Crystals that contain gallium: volume per atom and band gap

Here we look at 12 crystals that contain gallium. The table shows their volume per atom and band gap. We calculated these values with revPBE, using SIESTA 5.4.2.

```
crystal,volume per atom (Å³),band gap (eV)
GaSb (zinc blende),31.395,0.000
GaTlBi2 (P4/mmm),31.152,0.000
Ga2CdSe4 (I-4),28.408,1.367
GaIn3Pt2 (P-4m2),22.281,0.000
Y3GaN4 (P3m1),16.986,0.824
Al3Ga (C2/m),16.907,0.000
GaInN2 (P3m1),14.385,0.179
GaInP2N4O2 (P1),13.195,2.582
ScAlGa2N4 (P-42m),12.445,2.407
Al2Ga2SnO8 (C2/m),11.650,2.214
GaAl3N4 (P3m1),11.071,3.208
AlGa2InO6 (R3),10.685,2.194
```

Let us start with the volume per atom. GaSb has the largest volume per atom in the table, at 31.395 Å³. AlGa2InO6 has the smallest, at 10.685 Å³. A pattern appears when we sort by volume per atom. As the volume per atom becomes larger, the band gap mostly becomes smaller. Some crystals may break the pattern.

Be careful with this trend. For Ga2CdSe4, the volume per atom is 28.408 Å³ and the band gap is 1.367 eV. For Al3Ga, the volume per atom is 16.907 Å³ and the band gap is 0.000 eV. Here the larger volume per atom comes with a band gap that is larger. The same kind of exception appears with GaInP2N4O2 and AlGa2InO6. With 13.195 Å³, GaInP2N4O2 has the larger volume per atom of the two, since AlGa2InO6 has 10.685 Å³. Its band gap, however, is larger. It is 2.582 eV for GaInP2N4O2 and 2.194 eV for AlGa2InO6.